The table lists formation energy, minimum optical phonon frequency, Young's modulus and bulk modulus for 21 crystals that contain silicon, calculated with MACE-MPA-0 in MACE 0.3.16.

```
crystal          structure  formation energy (eV/atom)  min. optical phonon at Γ (cm⁻¹)  Young's modulus (GPa)  bulk modulus (GPa)
NbRuSi        half-Heusler                     −0.4234                            233.8                 230.22                 242
MoSiGe                Cmcm                     −0.2993                            153.8                 352.31                 189
Co2NiSi2              P3m1                     −0.3923                            147.3                 187.15                 193
Li4Mg2SiGeO8            Pm                     −2.5238                            128.0                 118.02                  86
ZrTiSi2             Pmc2_1                     −0.8250                            126.2                 238.37                 150
W2Mo2Si5Ge3             Pm                     −0.2677                            123.8                 398.47                 226
CoNi2RuSi4              Pm                     −0.5235                            122.6                 216.92                 169
Ta2NbSi4Ge2             C2                     −0.4088                            113.7                 333.71                 221
W2Si3Ge             I4_1md                     −0.2419                            111.4                 440.34                 270
Ta3WSi8               Immm                     −0.3853                            107.8                 340.29                 215
NiPdSi2             P2_1/m                     −0.5183                            105.9                 174.91                 158
PdRuSi2             Pmn2_1                     −0.6103                             98.7                 215.32                 173
CoPdSi2             Pmc2_1                     −0.5471                             96.0                 184.75                 159
Si5Ge2SnC4              R3                      0.2514                             95.2                 131.31                 126
ZrWSi4                  P2                     −0.3654                             92.6                 293.19                 197
SiCO4               C222_1                     −1.9640                             83.6                 133.97                  54
Li2ZnSiSe2S2            C2                     −0.9116                             79.9                  49.87                  40
RbGaSiO4              P6_3                     −2.4959                             60.0                  88.16                  61
VPt2Si3             Pmc2_1                     −0.5838                             49.5                 199.78                 173
VCo3Ni2SiGe2            Pm                     −0.2616                             47.0                 139.51                 178
PdPt5SiGe2            Amm2                     −0.4979                             46.1                 104.11                 197
```

As a rule, though not without exceptions, the bulk modulus is higher for crystals whose formation energy is higher. The tendency does not hold for Si5Ge2SnC4 and PdPt5SiGe2. Although the formation energy of Si5Ge2SnC4 is higher (0.2514 eV/atom compared with −0.4979 eV/atom), its bulk modulus of 126 GPa is lower than the 197 GPa of PdPt5SiGe2. The comparison of VCo3Ni2SiGe2 with NbRuSi also runs against the tendency. The formation energy of VCo3Ni2SiGe2 is higher (−0.2616 eV/atom versus −0.4234 eV/atom), but its bulk modulus is lower (178 GPa versus 242 GPa). Of the crystals in the table, 3 contain oxygen. Their mean formation energy is −2.3279 eV/atom, against −0.4340 eV/atom for the others.